Here we collect 7 crystals of space group Fmm2 together with their volume per atom and longitudinal speed of sound. Every value was calculated with PET-OMAD-S, using UPET.

| crystal | volume per atom (Å³) | longitudinal speed of sound (km/s) |
|---|---|---|
| Si3Ge | 21.76 | 6.34 |
| Si3Sn | 24.49 | 5.54 |
| Si3Pb | 25.60 | 4.42 |
| Al2In2Sb3As | 29.99 | 4.05 |
| GaInAg2Te4 | 31.58 | 3.39 |
| Mg2Hg2Te3Se | 32.21 | 3.01 |
| Pb8Te7Se | 33.28 | 2.66 |

- The longitudinal speed of sound is highest for Si3Ge, at 6.34 km/s, and lowest for Pb8Te7Se, at 2.66 km/s.
- Here the longitudinal speed of sound and the volume per atom put the crystals in opposite orders, from the first crystal to the last.
- Averaged over the 3 crystals that contain silicon, the longitudinal speed of sound is 5.43 km/s, compared with 3.28 km/s for the remaining crystals.